**Table of formation energies for crystals that contain palladium**

For 9 crystals that contain palladium, the formation energies were calculated with PBE, using CP2K, and the results are collected in the following table. The mean atomic mass is not a result of the calculations. It follows directly from the chemical formula.

```
crystal	structure	formation energy (eV/atom)	mean atomic mass (u)
Au7Pd3Sn2Bi3	P3m1	-0.0687	171
Cu2AuPdSn2	Cmcm	-0.1419	111
NiPdGe	P6_3/mmc	-0.1928	79
PdRuSi4	R-3m	-0.2248	53
CoPdIr2Si8	R-3m	-0.3459	65
CoPd3Si4	Pm	-0.4943	61
BaPd2As2	P4/mmm	-0.7051	100
Zr4NiPd3Sn4	P-43m	-0.7260	101
Cs2PdI6	I4/mmm	-0.9747	126
```

Knowing the mean atomic mass of a crystal in this table does not allow a reliable estimate of its formation energy.